## Crystals that contain calcium: calculated band gap on the k-point mesh and maximum atomic spin moment

This table reports calculated band gap on the k-point mesh and maximum atomic spin moment for 13 crystals that contain calcium. The calculations used r2SCAN in VASP. The crystal structures had been relaxed beforehand with PBE+U. Gaps under 0.1 eV are given as zero.

```
crystal	structure	gap on the k-point mesh (eV)	max. spin moment of an atom (μB)
Ca6ScCo3O12	R32	1.2	0.00
Cs2CaV4O12	P4/mmm	2.7	0.00
Ca2NbNiO6	P2_1/m	0.0	1.11
Ca4Ni9O17	C2	0.0	1.88
Ca2CrReO6	Fm-3m	0.0	2.59
Sr2Ca2Co3F14	P-62m	1.2	2.73
CaMn4Zn3O12	Im-3	0.4	2.88
Ca2ScCoO5	Ima2	0.9	2.89
CaCo2Ge2O8	Cc	0.8	2.99
CaMn4Co3O12	Im-3	0.0	3.47
Ca4Mn6WO16	Fmm2	0.5	3.54
Ca2FePO6	Cmc2_1	1.1	4.04
CaMnF4	I4/mcm	3.7	4.64
```

The table reveals no consistent connection between band gap on the k-point mesh and maximum atomic spin moment.